We calculated the surface energy, work function and mean nearest-neighbour distance of 12 films with (111) faces with PBE, using VASP, and collected the results in the table below.

<table>
<tr><th>crystal</th><th>crystal structure</th><th>film</th><th>surface energy (J/m²)</th><th>work function (eV)</th><th>mean nearest-neighbour distance (Å)</th></tr>
<tr><td>In(111)</td><td>fcc</td><td>8.3 Å</td><td>0.3</td><td>3.8</td><td>3.346</td></tr>
<tr><td>AuBi2(111)</td><td>fluorite</td><td>8.2 Å</td><td>0.4</td><td>4.0</td><td>3.037</td></tr>
<tr><td>CdAu3(111)</td><td>Cu3Au type</td><td>7.3 Å</td><td>0.6</td><td>4.8</td><td>2.969</td></tr>
<tr><td>MgTe2(111)</td><td>Pa-3</td><td>4.1 Å</td><td>0.7</td><td>4.7</td><td>2.741</td></tr>
<tr><td>YIn3(111)</td><td>Cu3Au type</td><td>8.1 Å</td><td>0.7</td><td>3.9</td><td>3.217</td></tr>
<tr><td>Au(111)</td><td>fcc</td><td>9.4 Å</td><td>0.7</td><td>5.2</td><td>2.929</td></tr>
<tr><td>NiCu2(111)</td><td>fluorite</td><td>12.7 Å</td><td>1.0</td><td>5.0</td><td>2.348</td></tr>
<tr><td>Cu3Pt(111)</td><td>Cu3Au type</td><td>8.6 Å</td><td>1.4</td><td>5.0</td><td>2.605</td></tr>
<tr><td>Be2B(111)</td><td>antifluorite</td><td>13.2 Å</td><td>1.9</td><td>4.4</td><td>1.956</td></tr>
<tr><td>HfRh3(111)</td><td>Cu3Au type</td><td>6.8 Å</td><td>2.1</td><td>4.7</td><td>2.725</td></tr>
<tr><td>Ir(111)</td><td>fcc</td><td>11.2 Å</td><td>2.2</td><td>5.5</td><td>2.706</td></tr>
<tr><td>W(111)</td><td>bcc</td><td>3.6 Å</td><td>3.5</td><td>4.2</td><td>2.482</td></tr>
</table>

Crystals with a larger mean nearest-neighbour distance mostly showed a lower surface energy. Against this tendency, the mean nearest-neighbour distance of HfRh3(111) (2.725 Å) exceeded that of NiCu2(111) (2.348 Å), while the surface energy of HfRh3(111), at 2.1 J/m², was higher than that of NiCu2(111), at 1.0 J/m².